Crystals of the Cu3Au type: mean nearest-neighbour distance, elastic constant C44 and shear modulus

Using the unnamed code with r2SCAN, the mean nearest-neighbour distance, elastic constant C44 and shear modulus were calculated for 15 crystals of the Cu3Au type. The table below shows what came out.

| crystal | mean nearest-neighbour distance (Å) | C44 (GPa) | shear modulus (GPa) |
|---|---|---|---|
| YIn3 | 3.26 | 29.13 | 28.8 |
| LuMg3 | 3.25 | 44.93 | 14.2 |
| LaGa3 | 3.15 | 33.32 | 34.5 |
| YGa3 | 3.00 | 41.57 | 42.5 |
| YAl3 | 3.00 | 69.82 | 68.7 |
| InAg3 | 2.96 | 40.52 | 22.7 |
| LuAl3 | 2.94 | 77.04 | 75.0 |
| Ti3Zn | 2.83 | 62.35 | 56.1 |
| NbIr3 | 2.76 | 264.20 | 219.4 |
| PtIr3 | 2.73 | 213.78 | 184.0 |
| NbRh3 | 2.73 | 192.61 | 157.9 |
| Zn3Mo | 2.71 | 103.87 | 88.1 |
| VRh3 | 2.67 | 213.28 | 171.5 |
| Ni3Pt | 2.56 | 110.28 | 93.6 |
| AlNi3 | 2.49 | 153.77 | 102.1 |

Of all the crystals in the table, YIn3 has the largest mean nearest-neighbour distance, at 3.26 Å, and AlNi3 has the smallest mean nearest-neighbour distance, at 2.49 Å. In this table, a higher elastic constant C44 mostly comes with a smaller mean nearest-neighbour distance. We should read this as a tendency, since not every pair of crystals follows it. NbIr3 does not follow this pattern. Its elastic constant C44 of 264.20 GPa is higher than the 110.28 GPa of Ni3Pt, yet its mean nearest-neighbour distance, 2.76 Å, is larger than that of Ni3Pt (2.56 Å).